### Crystals of four elements: Fermi velocity and formation energy

All the values in the table below come from calculations, not measurements: PBEsol in VASP was used to work out the Fermi velocity and formation energy of 6 crystals of four elements.

<table>
<tr><th>crystal</th><th>mean Fermi velocity (×10⁵ m/s)</th><th>formation energy (eV/atom)</th></tr>
<tr><td>TiWSiC (R3m)</td><td>3.947</td><td>-0.41</td></tr>
<tr><td>TiVSiGe (Pm)</td><td>3.347</td><td>-0.41</td></tr>
<tr><td>HfWSnC (R3m)</td><td>4.853</td><td>-0.33</td></tr>
<tr><td>ScHfGaAu (F-43m)</td><td>2.085</td><td>-0.53</td></tr>
<tr><td>PrScZnAg (P4mm)</td><td>1.043</td><td>-0.25</td></tr>
<tr><td>TiBeTeC (R3m)</td><td>3.387</td><td>0.27</td></tr>
</table>

There is no clear link between the formation energy and the Fermi velocity among these crystals. Among the crystals in the table, 3 contain carbon. Their mean formation energy is -0.16 eV/atom, whereas the mean for the others is -0.40 eV/atom.